Table of volume per atom, density and Debye temperature for crystals of space group Cm

Below are the volume per atom, density and Debye temperature of 12 crystals of space group Cm, all calculated with EAM in LAMMPS.

| crystal | volume per atom (Å³) | density (g/cm³) | elastic Debye temperature (K) |
|---|---|---|---|
| NiPt3W | 14.62 | 18.81 | 215 |
| FePd5 | 14.33 | 11.36 | 297 |
| Co2CuPt | 11.87 | 13.16 | 300 |
| FeCoPd4 | 13.78 | 10.85 | 305 |
| Fe3CoNiPd | 12.13 | 8.93 | 321 |
| TaW2Mo2 | 16.19 | 15.19 | 371 |
| CoCu | 11.47 | 8.87 | 384 |
| TaWMo3 | 16.09 | 13.47 | 389 |
| Co5Cu | 11.23 | 8.83 | 406 |
| Co4NiCu | 11.21 | 8.83 | 411 |
| CoNi4Cu | 11.17 | 8.85 | 422 |
| Ni5Cu | 11.16 | 8.85 | 425 |

There is a tendency for a higher density to come with a lower Debye temperature. TaW2Mo2 doesn't follow this. Its density is higher than that of FePd5 (15.19 g/cm³ against 11.36 g/cm³), yet its Debye temperature, 371 K, is higher than the 297 K of FePd5. Another case is TaWMo3, which has a higher density than FeCoPd4 (13.47 g/cm³ vs. 10.85 g/cm³) and still ends up with a higher Debye temperature: 389 K, compared with 305 K for FeCoPd4. Although Fe3CoNiPd and Co5Cu are nearly matched in density (8.93 g/cm³ and 8.83 g/cm³), their Debye temperature is quite different, 321 K for Fe3CoNiPd and 406 K for Co5Cu. The 6 crystals that contain copper have a mean Debye temperature of 391 K, and the others one of 316 K. Ni5Cu has the highest Debye temperature in the table, at 425 K, and NiPt3W the lowest, at 215 K.